Table of lattice parameter a, elastic constant C12 and density for crystals with the bcc structure

This entry collects lattice parameter a, elastic constant C12 and density for 6 crystals with the bcc structure. The values come from CHGNet 0.3.0 calculations carried out in the chgnet package.

\begin{tabular}{lrrr}
\hline
crystal & a (Å) & C12 (GPa) & density (g/cm³) \\
\hline
Mn & 2.7972 & 151.41 & 8.3 \\
Nb & 3.3302 & 115.93 & 8.4 \\
Ag & 3.3024 & 88.11 & 9.9 \\
Mo & 3.1688 & 254.36 & 10.0 \\
Bi & 4.0105 & 52.21 & 10.8 \\
Au & 3.3130 & 130.05 & 18.0 \\
\hline
\end{tabular}

Mo has the highest elastic constant C12 in the table, at 254.36 GPa, while Bi has the lowest, at 52.21 GPa. Where the lattice parameter a is larger, the elastic constant C12 is usually lower, although the relation is not strict. Nb and Ag run against this trend. The lattice parameter a of Nb is larger (3.3302 Å versus 3.3024 Å), while its elastic constant C12 is higher (115.93 GPa versus 88.11 GPa).